### A table of band gaps for crystals of two elements

Here we look at 16 crystals of two elements. Their band gaps, as listed below, are results of calculations with HSE06, performed in VASP. The geometry of each crystal was fixed in advance by a relaxation with LDA. Only the mean atomic mass is not a calculated quantity here, as it follows from the formula.

| crystal | structure | band gap (eV) | mean atomic mass (u) |
|---|---|---|---|
| MnSe | rock salt | 0.0 | 66.95 |
| Bi2O3 | Pn-3m | 0.0 | 93.19 |
| CeTe | rock salt | 0.0 | 133.86 |
| Si3Ge | C2/m | 1.1 | 39.22 |
| ScN | P6_3/mmc | 1.4 | 29.48 |
| AlAs | zinc blende | 2.1 | 50.95 |
| AlP | zinc blende | 2.3 | 28.98 |
| AlAs | wurtzite | 2.4 | 50.95 |
| ZnTe | zinc blende | 2.5 | 96.49 |
| AlP | wurtzite | 2.7 | 28.98 |
| TiO2 | rutile | 3.4 | 26.62 |
| ZnS | R3m | 3.7 | 48.72 |
| GeO2 | rutile | 3.9 | 34.88 |
| TiO2 | P4_2/nmc | 3.9 | 26.62 |
| GeO2 | Fd-3m | 5.2 | 34.88 |
| SiO2 | P4_12_12 | 7.6 | 20.03 |

In most cases, a crystal whose mean atomic mass is higher has a band gap that is smaller. Not every crystal fits this picture. For ZnTe the mean atomic mass is 96.49 u, which is higher than the 39.22 u of Si3Ge, but for Si3Ge the band gap is 1.1 eV, and that of ZnTe, 2.5 eV, is larger. It is useful to divide the table into two groups. For the 6 crystals that contain oxygen, the mean band gap is 4.0 eV. For the other crystals it is 1.8 eV.